# Films that contain gallium: ionisation energy, surface energy, minimum direct gap and electron affinity

Below are the ionisation energy, surface energy, minimum direct gap and electron affinity of 12 films that contain gallium, all computed with PBE using Quantum ESPRESSO 7.5.

```
crystal	crystal structure	film	ionisation energy (eV)	surface energy (J/m²)	minimum direct gap (eV)	electron affinity (eV)
GaPO4(100)	I-4	7.5 Å	8.45	0.9	3.1	5.41
GaAlN2(100)	Pca2_1	5.5 Å	5.62	1.7	2.4	3.46
Al3Ga2As3P2(100)	Imm2	4.0 Å	5.60	0.6	1.9	3.67
AgGaS2(110)	I-42d	8.2 Å	5.96	0.3	1.7	4.38
AlGaO3(001)	C2/m	11.2 Å	6.96	2.0	1.5	5.60
AlGa2As2P(010)	Imm2	12.0 Å	5.14	0.6	1.5	4.11
AlGa2P3(11-20)	P3m1	9.7 Å	5.47	0.8	1.3	4.42
Ga5As4P(11-20)	R3m	8.1 Å	5.03	0.6	1.3	3.91
Al4GaSb2As3(11-20)	R3m	8.4 Å	5.02	0.5	1.3	4.12
Al2Ga2SbAs3(11-20)	R3m	8.3 Å	5.00	0.5	1.1	4.00
AlGaInAs3(11-20)	P3m1	6.2 Å	5.12	0.6	0.7	4.67
VGaC2(10-10)	P6_3mc	11.4 Å	3.87	1.6	0.2	3.67
```

Minimum direct gap and ionisation energy mostly rise together: a larger minimum direct gap usually means a higher ionisation energy. One exception is Al3Ga2As3P2(100) compared with AlGaO3(001): a larger minimum direct gap (1.9 eV against 1.5 eV), but a lower ionisation energy (5.60 eV against 6.96 eV). Al4GaSb2As3(11-20) and AlGaInAs3(11-20) are another exception: Al4GaSb2As3(11-20) has the larger minimum direct gap (1.3 eV against 0.7 eV), but its ionisation energy is lower (5.02 eV against 5.12 eV). The largest minimum direct gap belongs to GaPO4(100) at 3.1 eV, the smallest minimum direct gap to VGaC2(10-10) at 0.2 eV.